We report here the change in volume per atom and distance to the site's neighbours of 10 antimony-doped crystals, as calculated at the PBEsol level in VASP.

```json
[
  {"crystal": "MgZn2Te3", "crystal structure": "P3m1", "defect": "Sb-doped, cell of 24 atoms", "change in volume (%)": 2.401, "mean distance to neighbours (Å)": 3.0352},
  {"crystal": "Zn2CdSe3", "crystal structure": "P3m1", "defect": "Sb-doped, cell of 24 atoms", "change in volume (%)": 1.696, "mean distance to neighbours (Å)": 2.7905},
  {"crystal": "In3AsP2", "crystal structure": "I-4m2", "defect": "Sb-doped, cell of 30 atoms", "change in volume (%)": 1.409, "mean distance to neighbours (Å)": 2.7552},
  {"crystal": "Cd3TeSe2", "crystal structure": "P3m1", "defect": "Sb-doped, cell of 24 atoms", "change in volume (%)": -0.332, "mean distance to neighbours (Å)": 2.7495},
  {"crystal": "Se", "crystal structure": "P3_221", "defect": "Sb-doped, +1.6% biaxial strain in the (0001) plane, cell of 27 atoms", "change in volume (%)": 0.421, "mean distance to neighbours (Å)": 2.6712},
  {"crystal": "Si3Ge4Sn", "crystal structure": "P-43m", "defect": "Sb-doped, cell of 32 atoms", "change in volume (%)": 2.291, "mean distance to neighbours (Å)": 2.6637},
  {"crystal": "Ni3Pb2S2", "crystal structure": "R-3m", "defect": "Sb-doped, −1.5% biaxial strain in the (0001) plane, cell of 28 atoms", "change in volume (%)": -1.014, "mean distance to neighbours (Å)": 2.6249},
  {"crystal": "Si5Ge", "crystal structure": "C2/m", "defect": "Sb-doped, cell of 24 atoms", "change in volume (%)": 1.492, "mean distance to neighbours (Å)": 2.5783},
  {"crystal": "TiTeO", "crystal structure": "P3m1", "defect": "Sb-doped, cell of 27 atoms", "change in volume (%)": 1.679, "mean distance to neighbours (Å)": 2.5602},
  {"crystal": "Si3SnC4", "crystal structure": "P3m1", "defect": "Sb-doped, cell of 32 atoms", "change in volume (%)": 2.869, "mean distance to neighbours (Å)": 2.1162}
]
```

At 3.0352 Å, the distance to the site's neighbours of Sb-doped MgZn2Te3 is the largest in the set. The smallest value, 2.1162 Å, belongs to Sb-doped Si3SnC4. No clear relationship between the change in volume per atom and the distance to the site's neighbours is apparent in this table.